The following table holds the band gaps of 16 crystals of three elements. The values come from calculations in VASP with HSEsol. The crystal structures were relaxed beforehand with r2SCAN. The mean atomic mass follows from the chemical formula and is not a result of the calculations.

```
crystal                     mean atomic mass (u)  band gap (eV)
BaIr2B2 (I4/mmm)                           108.7          0.000
CsNbSe3 (cubic perovskite)                  92.5          0.000
GaIn2As3 (Imm2)                             87.4          0.506
GaInSe3 (P6_3/mmc)                          84.3          0.000
TaNbN2 (P-6m2)                              75.5          0.000
MgGeAs2 (I-42d)                             61.7          1.449
AlIn2P3 (P3m1)                              58.3          1.927
InCu7O4 (P2/m)                              52.0          0.670
NaLiSe2 (P3m1)                              47.0          1.183
La2Ti2O7 (Fd-3m)                            44.1          4.374
ScInO3 (R3c)                                41.6          4.302
ScInO3 (R-3)                                41.6          4.734
MnGeO3 (R3c)                                35.1          2.196
ZrTiO4 (Pmmm)                               33.8          3.295
ZnSiN2 (P3m1)                               30.4          2.059
MgMnO2 (C2/m)                               27.8          3.500
```

The mean atomic mass and the band gap tend to move in opposite directions: where the mean atomic mass is higher, the band gap is mostly smaller. The tendency does not hold for La2Ti2O7 compared with ZnSiN2. Although the mean atomic mass of La2Ti2O7 is higher, at 44.1 u against 30.4 u, its band gap of 4.374 eV is larger than the 2.059 eV of ZnSiN2. ScInO3 (R-3) and MgMnO2 form another exception. Of the two, ScInO3 (R-3) has the higher mean atomic mass, 41.6 u against 27.8 u, but its band gap of 4.734 eV is larger than the 3.500 eV of MgMnO2. The 7 crystals that contain oxygen have a mean band gap of 3.296 eV, the others a mean of 0.792 eV.